Table of layer spacing and ionisation energy for sheets that contain sulfur

We calculated the layer spacing and ionisation energy of 9 sheets that contain sulfur with rVV10, using VASP, and list them in the following table.

| crystal | form | layer spacing (Å) | ionisation energy (eV) |
|---|---|---|---|
| SbS2 | 2 layers | 5.24 | 4.95 |
| SiS2 | parallel, S over a deeper S | 5.85 | 6.58 |
| HfS2 | 3 layers | 5.86 | 6.52 |
| Hf2SeS3 | 3 layers | 5.97 | 6.12 |
| MoSeS | 2 layers | 6.58 | 5.93 |
| SiS | 2 layers | 6.74 | 5.03 |
| WMoTe3S | 2 layers | 7.18 | 5.23 |
| TiS3 | 2 layers | 8.82 | 5.54 |
| ZrS3 | 2 layers | 9.00 | 6.14 |

The layer spacing is largest for ZrS3, at 9.00 Å, and smallest for SbS2, at 5.24 Å. The values of layer spacing scatter without a clear dependence on ionisation energy. For Hf2SeS3 and ZrS3, the ionisation energy is almost the same, 6.12 eV and 6.14 eV, whereas the layer spacing is clearly different, 5.97 Å and 9.00 Å.